We calculate the elastic constant C13, transverse speed of sound and shear modulus of 16 crystals that contain indium with PET-OMat-S, using UPET, and collect the results in the table below.

\begin{tabular}{lrrrr}
\hline
crystal & structure & C13 (GPa) & transverse speed of sound (km/s) & shear modulus (GPa) \\
\hline
LiInSe2 & I-42d & 26.66 & 1.8 & 13.4 \\
InPd2Sb & P4/mmm & 97.24 & 1.2 & 13.5 \\
In4NiCu7 & P-3m1 & 67.08 & 1.5 & 18.8 \\
La2GaIn & P4/mmm & 43.16 & 1.7 & 19.6 \\
GaIn2BSb4 & R3m & 27.05 & 1.9 & 20.5 \\
GaIn2As2P5 & R3m & 21.60 & 2.2 & 20.5 \\
ZnInAsTe & R3m & 22.25 & 2.1 & 23.2 \\
In4SbAs2P & P-42m & 35.43 & 2.2 & 24.3 \\
In4SbAsP2 & P-4m2 & 37.36 & 2.2 & 24.7 \\
GaIn3SbAs3 & R3m & 23.97 & 2.2 & 25.9 \\
GaIn6SbAs6 & R3m & 25.00 & 2.2 & 25.9 \\
In2TlP3 & I-4m2 & 42.01 & 2.3 & 27.7 \\
GaInAsP & P3m1 & 27.34 & 2.6 & 31.4 \\
ScAl2InN4 & P3m1 & 97.23 & 4.1 & 74.5 \\
Al2In3BN6 & P31m & 82.54 & 3.8 & 79.1 \\
Al6InN7 & R-3m & 78.01 & 5.8 & 165.2 \\
\hline
\end{tabular}

Crystals with a higher transverse speed of sound mostly have a higher shear modulus as well. A case that does not fit is the comparison of LiInSe2 (transverse speed of sound 1.8 km/s, shear modulus 13.4 GPa) with In4NiCu7 (transverse speed of sound 1.5 km/s, shear modulus 18.8 GPa), where the higher transverse speed of sound is accompanied by a lower shear modulus. Al6InN7 gives the highest transverse speed of sound, 5.8 km/s. At the other end, InPd2Sb gives 1.2 km/s.